Here 7 crystals that contain nitrogen are listed with mean nearest-neighbour distance, density, elastic constant C11 and elastic constant C13. These values were calculated in UPET with PET-OMAD-S.

<table>
<tr><th>crystal</th><th>structure</th><th>mean nearest-neighbour distance (Å)</th><th>density (g/cm³)</th><th>C11 (GPa)</th><th>C13 (GPa)</th></tr>
<tr><td>KN3</td><td>P4/mmm</td><td>1.6196</td><td>1.981</td><td>37</td><td>12</td></tr>
<tr><td>MgGa2GeN4</td><td>I-4</td><td>1.9196</td><td>5.256</td><td>239</td><td>130</td></tr>
<tr><td>Y2Sc2BN5</td><td>I4/mmm</td><td>1.9382</td><td>4.820</td><td>275</td><td>79</td></tr>
<tr><td>CuSbN2</td><td>I-42d</td><td>2.0406</td><td>6.741</td><td>154</td><td>122</td></tr>
<tr><td>TaNbCN</td><td>P4/mmm</td><td>2.2017</td><td>11.618</td><td>510</td><td>137</td></tr>
<tr><td>AlIn3N4</td><td>P3m1</td><td>2.0519</td><td>6.234</td><td>217</td><td>95</td></tr>
<tr><td>Re3S3N2</td><td>P-62m</td><td>2.2346</td><td>11.450</td><td>255</td><td>90</td></tr>
</table>

At 137 GPa, TaNbCN has the highest elastic constant C13 in the table. At the other end stands KN3, with 12 GPa. The table shows a tendency. As the density grows, the elastic constant C13 mostly grows as well. One exception is Re3S3N2. Its density of 11.450 g/cm³ exceeds the 5.256 g/cm³ of MgGa2GeN4. Its elastic constant C13, 90 GPa, is nevertheless lower than the 130 GPa of MgGa2GeN4.